## Crystals of two elements, calculated Debye temperature, elastic constant C12 and Young's modulus

For 13 crystals of two elements, the Debye temperature, elastic constant C12 and Young's modulus were calculated with PBE, using VASP 6.6.1. The values are given in the table below.

| crystal | elastic Debye temperature (K) | C12 (GPa) | Young's modulus (GPa) |
|---|---|---|---|
| CaPd5 (P6/mmm) | 305.4 | 80.1 | 132.21 |
| VSi2 (P6_222) | 792.7 | 56.3 | 347.18 |
| Tl2Te5 (I4/m) | 91.5 | −1.8 | 14.32 |
| InN (rock salt) | 473.5 | 113.1 | 238.21 |
| Ge3C5 (P-43m) | 832.7 | 120.1 | 400.00 |
| CaNi2 (cubic Laves) | 366.7 | 68.1 | 110.29 |
| LaAu3 (P4/mmm) | 115.4 | 67.1 | 35.37 |
| Si5Sn3 (P-43m) | 359.8 | 41.8 | 101.96 |
| Pd3Ge (Cu3Au type) | 300.8 | 135.4 | 143.30 |
| ZrIr3 (Cu3Au type) | 388.3 | 203.6 | 384.77 |
| HgTe (zinc blende) | 133.9 | 29.2 | 35.02 |
| ZnBe5 (P6/mmm) | 841.1 | 71.1 | 221.68 |
| WS3 (P6/mmm) | 336.1 | 36.2 | 100.15 |

Of the crystals listed, ZrIr3 has the highest elastic constant C12, at 203.6 GPa, and Tl2Te5 the lowest, at −1.8 GPa. For most entries, a higher Young's modulus is accompanied by a higher elastic constant C12. This does not hold for VSi2 and CaPd5. The Young's modulus of VSi2 is higher (347.18 GPa against 132.21 GPa), but its elastic constant C12 is lower (56.3 GPa against 80.1 GPa).